Formation energy and lattice parameter a of crystals of space group Pm-3m that contain silicon

Calculated values of the formation energy and lattice parameter a follow for 9 crystals of space group Pm-3m that contain silicon. The method is r2SCAN, and the program is the unnamed code.

| crystal | formation energy (eV/atom) | a (Å) |
|---|---|---|
| NiRu3Si8 | -0.3108 | 5.56 |
| Ni3RuSi8 | -0.3796 | 5.44 |
| Ni3PdSi8 | -0.2810 | 5.49 |
| Si4Ge3Sn | 0.5134 | 5.33 |
| Pd3PtSi8 | -0.2109 | 5.77 |
| NbSi3N4 | 0.2405 | 4.31 |
| Si4GeSn3 | 0.4936 | 5.53 |
| Pd3RuSi8 | -0.2399 | 5.71 |
| TiPd3Si8 | -0.0833 | 5.82 |

The highest formation energy belongs to Si4Ge3Sn (0.5134 eV/atom), the lowest formation energy to Ni3RuSi8 (-0.3796 eV/atom). For these crystals, the lattice parameter a gives no clear indication of the formation energy. For the 3 crystals that contain nickel, the formation energy averages -0.3238 eV/atom, compared with 0.1189 eV/atom for all others.